For 9 crystals of two elements we calculated the minimum direct gaps with PBE+rVV10L, using VASP 6.6.1, and the results are collected in the table below. Before the calculations, the structures were relaxed with a different method, PBE. Unlike the other columns, the mean atomic mass comes straight from the chemical formula and was not calculated.

```
crystal             mean atomic mass (u)  minimum direct gap (eV)
HgTe (P3_221)                     164.09                    0.597
SiGe (P3m1)                        50.36                    0.898
SnO2 (Pbcn)                        50.24                    0.909
Si2Ge (Imm2)                       42.93                    1.021
SiGe (zinc blende)                 50.36                    1.284
TlBr (rock salt)                  142.14                    2.183
Ta2O5 (Cmmm)                       63.13                    2.778
CsI (CsCl type)                   129.91                    3.655
HfO2 (P4_2/nmc)                    70.16                    4.606
```

Within this table, the mean atomic mass and the minimum direct gap show no clear relation to each other.